Crystals that contain nickel: elastic constant C13 and elastic constant C44

The table lists the elastic constant C13 and elastic constant C44 of 11 crystals that contain nickel. All values were calculated with MACE-MPA-0 in MACE 0.3.16.

```json
[
  {"crystal": "Co2NiCu3", "structure": "P-3m1", "C13 (GPa)": 80.4, "C44 (GPa)": 50},
  {"crystal": "La2NiS4", "structure": "I4/mmm", "C13 (GPa)": 44.0, "C44 (GPa)": 21},
  {"crystal": "MnFeCo2Ni4", "structure": "P-4m2", "C13 (GPa)": 150.3, "C44 (GPa)": 134},
  {"crystal": "Al4NiPt", "structure": "I422", "C13 (GPa)": 69.0, "C44 (GPa)": 42},
  {"crystal": "MnFeNi3Pt3", "structure": "P-4m2", "C13 (GPa)": 165.8, "C44 (GPa)": 114},
  {"crystal": "CoNiCu2", "structure": "P4mm", "C13 (GPa)": 124.7, "C44 (GPa)": 99},
  {"crystal": "Zn2Ni5Cu", "structure": "I4/mmm", "C13 (GPa)": 137.9, "C44 (GPa)": 108},
  {"crystal": "CaCoNiP2", "structure": "I-4m2", "C13 (GPa)": 58.7, "C44 (GPa)": 71},
  {"crystal": "Al2Ni", "structure": "I4/mmm", "C13 (GPa)": 124.4, "C44 (GPa)": 97},
  {"crystal": "InNi6Sn", "structure": "P-6m2", "C13 (GPa)": 106.2, "C44 (GPa)": 59},
  {"crystal": "NiS", "structure": "NiAs type", "C13 (GPa)": 103.5, "C44 (GPa)": 20}
]
```

In most pairs of crystals, the one with the higher elastic constant C13 also has the higher elastic constant C44. NiS does not fit this pattern when set beside CaCoNiP2. Its elastic constant C13 is higher, 103.5 GPa against 58.7 GPa. Its elastic constant C44 is lower, 20 GPa against 71 GPa. The elastic constant C13 ranges from 44.0 GPa for La2NiS4 to 165.8 GPa for MnFeNi3Pt3.